### Crystals that contain oxygen: band gaps

11 crystals that contain oxygen listed. Their band gaps were calculated with HSE06, run in the unnamed plane-wave code. Structures were relaxed beforehand with a different method, r2SCAN. The mean atomic mass column comes from the formula, not from the calculations.

| crystal | structure | mean atomic mass (u) | band gap (eV) |
|---|---|---|---|
| TiSi3O8 | Cmmm | 22 | 3.61 |
| TiO2 | P4_2/nmc | 27 | 4.06 |
| RuO3 | P6_322 | 37 | 0.00 |
| HfTi3O8 | C222 | 38 | 3.81 |
| Ca2ZrHfO6 | Fm-3m | 45 | 5.09 |
| ZnSnO3 | R-3 | 46 | 3.36 |
| BaMoO4 | I4_1/a | 50 | 5.59 |
| Ba2ZrRuO6 | P4/mmm | 56 | 0.00 |
| ZrNb2Pb3O9 | Cmmm | 70 | 0.00 |
| HfO2 | Pbcn | 70 | 6.42 |
| IrO2 | Pa-3 | 75 | 0.00 |

Checked mean atomic mass against band gap. No clear relation in this set. The 3 crystals that contain hafnium average 5.11 eV in band gap. The others average 2.08 eV.